### Change in volume per atom and gap between filled and empty levels of nickel-doped crystals that contain germanium

Here you will find calculated values of the change in volume per atom and gap between filled and empty levels for 7 nickel-doped crystals that contain germanium. The calculations were done with r2SCAN in the unnamed plane-wave code.

| crystal | crystal structure | defect | change in volume (%) | gap between filled and empty levels (eV) |
|---|---|---|---|---|
| SiGe | zinc blende | Ni-doped, cell of 54 atoms | -0.5 | 0.00 |
| MgGeAs2 | I-42d | Ni-doped, cell of 32 atoms | -1.4 | 0.00 |
| CdGeP2 | I-42d | Ni-doped, cell of 32 atoms | -1.3 | 0.00 |
| Ge | P4_32_12 | Ni-doped, cell of 48 atoms | -0.7 | 0.09 |
| K2Ag2SiGeO6 | C2 | Ni-doped, cell of 36 atoms | 0.1 | 0.15 |
| Ge3N4 | P6_3/m | Ni-doped, cell of 42 atoms | 0.4 | 0.22 |
| GeO2 | P3_121 | Ni-doped, cell of 27 atoms | 0.2 | 0.52 |

Crystals with a larger change in volume per atom mostly have a larger gap between filled and empty levels as well, though not in every case. Not every pair follows the trend. Ni-doped SiGe, whose change in volume per atom is larger than that of Ni-doped Ge (-0.5 % versus -0.7 %), has a gap between filled and empty levels of 0.00 eV, which is smaller than the 0.09 eV found for Ni-doped Ge.